A comparison of band gap and formation energy in crystals of space group Imm2

The table gives calculated values of the band gap and formation energy for 9 crystals of space group Imm2. The calculations were done in GPAW with r2SCAN. It should be said that the mean atomic mass is taken from the formula and not from the calculations.

| crystal | band gap (eV) | mean atomic mass (u) | formation energy (eV/atom) |
|---|---|---|---|
| Co2Ni2PdSi10 | 0.00 | 41.50 | −0.347 |
| TaNbAsP | 0.00 | 94.94 | −0.896 |
| Sr2RuS2O2 | 0.00 | 53.20 | −1.739 |
| CuGe2Te2Se | 0.00 | 90.50 | −0.056 |
| CsRbSnI5Cl | 0.64 | 111.89 | −1.299 |
| Zn2CdHg2Te5 | 0.64 | 128.23 | −0.421 |
| Cd5SeS4 | 1.31 | 76.93 | −0.804 |
| Zn2BeTeS2 | 1.87 | 55.25 | −0.811 |
| Mg3Te2Se | 2.80 | 67.85 | −1.184 |

Knowing the band gap of a crystal here does not say much about its formation energy.